Calculated effective electron mass and median optical transition energy for crystals that contain sulfur

Each row of the table is one of 9 crystals that contain sulfur, and the columns give the effective electron mass and median optical transition energy. All values come from calculations with PBEsol, run in VASP 6.6.1.

```
crystal	structure	electron mass (mₑ)	median optical transition energy (eV)
Sc2CuAgS4	P222_1	0.898	3.91
Ga2TeS2	I4_1md	0.371	4.94
Al2TeS2	I4_1md	0.367	5.42
AlGaTeSeS	Cc	0.360	4.99
Al3GaTe2Se2S2	P1	0.348	5.09
ScInAg2S4	P2/m	0.329	4.53
Ca2AgAu3Si2S8	P2	0.302	5.13
Mg5HgSe2S4	P3m1	0.202	5.96
Mg2InAgS4	I-42m	0.199	5.94
```

Mg5HgSe2S4 has the highest median optical transition energy in this set, 5.96 eV, while Sc2CuAgS4 has the lowest, 3.91 eV. As a general tendency, the median optical transition energy is lower where the effective electron mass is larger. Al2TeS2 and ScInAg2S4 go against this tendency. The effective electron mass of Al2TeS2 (0.367 mₑ) is larger than that of ScInAg2S4 (0.329 mₑ), yet its median optical transition energy (5.42 eV) is higher than the median optical transition energy of ScInAg2S4 (4.53 eV).